Below are mean nearest-neighbour distance, Poisson's ratio, bulk modulus and shear modulus for 9 crystals that contain hafnium. All numbers come from MACE-MPA-0 calculations run in MACE 0.3.16.

```
crystal,mean nearest-neighbour distance (Å),Poisson's ratio,bulk modulus (GPa),shear modulus (GPa)
HfSi2Ge2Sn3O16 (Pmm2),1.88,0.2703,208.78,113
HfTiN2O (I4mm),1.95,0.3656,130.33,38
HfTi5C2N2 (C2),2.11,0.2853,203.80,102
ZrHf2W3N6 (P3),2.12,0.4021,242.89,51
La2ZrHfO7 (Imma),2.17,0.2840,167.47,85
HfWCN (R3m),2.20,0.3195,280.08,115
ZrHf2Nb3N6 (P3m1),2.23,0.3415,284.24,101
HfNbN2 (Pmmn),2.23,0.2724,310.07,166
HfTaNb2C4 (P4/mmm),2.26,0.2412,327.92,205
```

In general, the Poisson's ratio falls as the shear modulus rises, with a few departures. Compare HfWCN with La2ZrHfO7. The shear modulus of HfWCN is 115 GPa, that of La2ZrHfO7 85 GPa, and yet the Poisson's ratio of HfWCN (0.3195) is higher than that of La2ZrHfO7 (0.2840). Of all entries, HfTaNb2C4 has the highest shear modulus (205 GPa) and HfTiN2O the lowest (38 GPa). Mean shear modulus: 157 GPa for the 3 crystals that contain niobium, 84 GPa for all others.